Table of distance to the site's neighbours and change in volume per atom for antimony-doped crystals that contain oxygen

The table lists 9 antimony-doped crystals that contain oxygen with their distance to the site's neighbours and change in volume per atom. Every value comes from my MACE-MPA-0 calculations in MACE 0.3.16.

| crystal | crystal structure | defect | mean distance to neighbours (Å) | change in volume (%) |
|---|---|---|---|---|
| MgO | rock salt | Sb-doped, cell of 54 atoms | 2.2841 | 4.021 |
| Ir3RuO8 | Cmmm | Sb-doped, cell of 24 atoms | 2.0393 | 1.470 |
| CaLa2SnO6 | R-3 | Sb-doped, cell of 40 atoms | 2.0316 | −0.292 |
| Mg2GeSnO6 | R3 | Sb-doped, cell of 40 atoms | 2.0307 | −0.009 |
| SiO2 | P3_221 | Sb-doped, cell of 27 atoms | 2.0146 | 6.323 |
| SiGeSn2O8 | P2 | Sb-doped, cell of 48 atoms | 1.9939 | 2.306 |
| GeNi2O4 | spinel | Sb-doped, cell of 28 atoms | 1.9507 | 3.147 |
| Hf3TiO8 | P-43m | Sb-doped, cell of 48 atoms | 1.9307 | 0.861 |
| Zr2HfTiO8 | I-4 | Sb-doped, cell of 48 atoms | 1.9282 | 0.562 |

I can't find any clear relation between change in volume per atom and distance to the site's neighbours in this table. Of all the crystals here, Sb-doped MgO has the largest distance to the site's neighbours, 2.2841 Å, and Sb-doped Zr2HfTiO8 the smallest distance to the site's neighbours, 1.9282 Å.